**Calculated ionisation energy, mean nearest-neighbour distance, minimum direct gap and electron affinity for films that contain aluminium**

Below are ionisation energy, mean nearest-neighbour distance, minimum direct gap and electron affinity for 16 films that contain aluminium. Every value is a calculated result. The calculations used PBEsol and were run in VASP 6.6.1.

```
crystal,crystal structure,film,ionisation energy (eV),mean nearest-neighbour distance (Å),minimum direct gap (eV),electron affinity (eV)
AlIn2SbP2(100),Imm2,4.2 Å,5.12,2.45,1.369,3.754
AlAs(001),Pa-3,10.4 Å,5.37,2.42,1.375,4.197
Al3Ga2AsP4(11-20),R3m,7.8 Å,5.51,2.34,1.415,4.360
GaAlAs2(11-20),R3m,8.0 Å,5.19,2.44,1.411,4.209
Al2InSb3(010),Imm2,20.0 Å,4.71,2.69,1.023,4.203
AlGa4Sb5(11-20),R3m,4.3 Å,4.89,2.61,1.267,3.876
Al4BSb5(100),Imm2,8.4 Å,4.87,2.50,0.445,4.425
AlIn5As6(010),Cm,19.1 Å,4.92,2.56,0.531,4.390
AlBAs2(11-20),R3m,9.2 Å,4.93,2.15,0.803,4.594
Al2InAs2P(010),Cm,8.1 Å,5.35,2.41,1.405,4.172
Al3GaInP5(11-20),R3m,5.9 Å,5.56,2.36,0.502,5.093
AlGa2As2P(010),Cm,5.9 Å,5.25,2.38,0.710,5.027
Al2GaAsP2(010),Imm2,7.8 Å,5.44,2.36,1.571,4.369
YAlO3(11-20),R-3c,7.9 Å,6.50,1.93,3.989,2.514
AlGaAsP(010),Pmc2_1,20.4 Å,5.16,2.38,1.167,4.230
AlInSbP(11-20),R3m,4.3 Å,5.31,2.44,1.724,3.735
```

In this table, a larger mean nearest-neighbour distance tends to go with a lower ionisation energy. The tendency has exceptions. The tendency does not hold for every pair. For AlAs(001), the mean nearest-neighbour distance is larger than for AlBAs2(11-20) (2.42 Å and 2.15 Å), but the ionisation energy is higher (5.37 eV and 4.93 eV).